# Defect formation energy and maximum shift of a host atom of point defects in crystals that contain nitrogen

Calculated values of the defect formation energy and maximum shift of a host atom follow for 9 point defects in crystals that contain nitrogen. The method is PBEsol, and the program is VASP.

| crystal | crystal structure | defect | defect formation energy (eV) | max. shift of a host atom (Å) |
|---|---|---|---|---|
| Si5SnN8 | Pm | Si vacancy (site 2 of 5), cell of 27 atoms | 7.245 | 1.51 |
| Ga2B3N5 | Cm | N vacancy (site 5 of 5), cell of 29 atoms | 4.799 | 0.59 |
| ZnGa6SiN8 | P-42m | N vacancy (next to 3 Ga and 1 Si), cell of 31 atoms | 4.307 | 0.19 |
| Zr3Si3N8 | R3 | Cu interstitial, cell of 29 atoms | 3.096 | 0.28 |
| Al3BN4 | P-42m | Li interstitial, +2.4% biaxial strain in the (001) plane, cell of 33 atoms | 1.485 | 0.81 |
| MgGeN2 | P3m1 | Mg-on-Ge antisite, cell of 36 atoms | 0.539 | 0.18 |
| Li3FeN2 | Ibam | Li-on-Fe antisite, cell of 24 atoms | 0.414 | 0.12 |
| Ca6MnN5 | P6_3/mcm | F interstitial, cell of 25 atoms | −4.166 | 0.44 |
| ScInN2 | P3m1 | Sc-on-In antisite (site 1 of 3), cell of 36 atoms | −4.222 | 0.07 |

The maximum shift of a host atom and the defect formation energy tend to rise together. An exception: the Li interstitial in Al3BN4, with a larger maximum shift of a host atom than the N vacancy in ZnGa6SiN8 (0.81 Å against 0.19 Å), has a defect formation energy of 1.485 eV, which is lower than the 4.307 eV of the N vacancy in ZnGa6SiN8. The defects are neutral, and their energies refer to atoms exchanged with the pure elements.